We calculated the minimum direct gaps of 8 crystals with the wurtzite structure with PBE, using PySCF 2.15.1, and the results are collected in the table. The crystal structures were relaxed beforehand with PBEsol. The mean atomic mass comes straight from the formula and is not an outcome of the calculations.

```
crystal  minimum direct gap (eV)  mean atomic mass (u)
GaP                          1.4                  50.3
AlN                          4.3                  20.5
BP                           2.8                  20.9
ZnO                          0.8                  40.7
AlAs                         1.8                  51.0
ZnS                          2.2                  48.7
GaN                          1.9                  41.9
InP                          0.7                  72.9
```

If we compare the minimum direct gap with the mean atomic mass, the one generally rises as the other falls, though not in every case. AlAs does not fit this tendency: its minimum direct gap is larger than that of ZnO (1.8 eV against 0.8 eV), yet its mean atomic mass is higher (51.0 u against 40.7 u).